We calculated the volume per atom and minimum direct gap of 12 crystals of 5 elements with PBEsol in VASP. The table collects the results.

```
crystal         structure  volume per atom (Å³)  minimum direct gap (eV)
KY3TeSeS3             P-6                 39.17                    1.057
Rb2SnI4BrCl          I4mm                 38.62                    0.228
Al5In3Sb4As2P2         Cm                 27.00                    0.455
Na2ZnSnSe3S            Cm                 24.80                    0.582
SnH5CI3N2            Amm2                 20.47                    0.463
LaYCu2Te2O2          P4mm                 18.84                    1.261
Cs2ZnSeSO6           R-3m                 16.85                    3.714
Ba3SrTaNbO9          P3m1                 15.48                    3.185
KLaZrTiO6           F-43m                 12.81                    2.280
Sc2AlGaCd2O8           Pm                 12.04                    2.002
LuYScAlO6              R3                 11.77                    4.464
Mg2Zn2SiGeO8         Imm2                  9.90                    2.434
```

Among these crystals, KY3TeSeS3 has the largest volume per atom, at 39.17 Å³, and Mg2Zn2SiGeO8 the smallest volume per atom, at 9.90 Å³. As a tendency, a smaller volume per atom is found together with a larger minimum direct gap. Compared with Sc2AlGaCd2O8, Cs2ZnSeSO6 has the larger minimum direct gap (3.714 eV against 2.002 eV), yet its volume per atom is larger, at 16.85 Å³ against 12.04 Å³. For the 7 crystals that contain oxygen, the mean volume per atom is 13.96 Å³, compared with 30.01 Å³ for the rest.